# Crystals that contain titanium compared by volume per atom and density

For 14 crystals that contain titanium, the volume per atom and density were calculated with PBEsol, using VASP 6.6.1, and the results are collected in the following table. It should be kept in mind that the mean atomic mass is determined by the formula, not by the calculations.

| crystal | structure | volume per atom (Å³) | density (g/cm³) | mean atomic mass (u) |
|---|---|---|---|---|
| TiGe2O6 | I4/mmm | 9.1 | 5.9 | 32 |
| TiAlO3 | R-3 | 9.5 | 4.3 | 25 |
| TiRuMo2N4 | P3m1 | 9.7 | 8.5 | 50 |
| HfTi3N4 | Cmmm | 9.9 | 8.0 | 47 |
| TiRu3O8 | P2/m | 10.4 | 6.4 | 40 |
| TiHClO | Pmm2 | 12.0 | 3.5 | 25 |
| TiTa2NbCo8 | P3m1 | 12.1 | 11.2 | 81 |
| ZrTi2Pb3O9 | Cm | 13.1 | 8.0 | 64 |
| Ba3TiAl2O8 | Cm | 14.4 | 5.3 | 46 |
| TiRuSi4 | R-3m | 15.3 | 4.7 | 44 |
| Ti3SiO8 | Pm | 15.4 | 2.7 | 25 |
| CsTiTlF6 | P3m1 | 17.7 | 5.2 | 55 |
| TiSiO4 | P321 | 18.8 | 2.1 | 23 |
| Cs2TiBr2Cl4 | Imm2 | 30.8 | 3.7 | 68 |

The density is highest for TiTa2NbCo8, at 11.2 g/cm³, and lowest for TiSiO4, at 2.1 g/cm³. As a rule, though with some exceptions, the crystals with a higher density are also those with a higher mean atomic mass.

TiRu3O8 departs from this trend. Its density is higher than that of Cs2TiBr2Cl4 (6.4 g/cm³ against 3.7 g/cm³), yet its mean atomic mass is lower (40 u against 68 u). The atoms of Cs2TiBr2Cl4 take up more room than those of TiRu3O8, at 30.8 Å³ per atom compared with 10.4 Å³. Because density equals the mean atomic mass divided by the volume per atom, this is sufficient to make Cs2TiBr2Cl4 the less dense of the two, even though its atoms are heavier.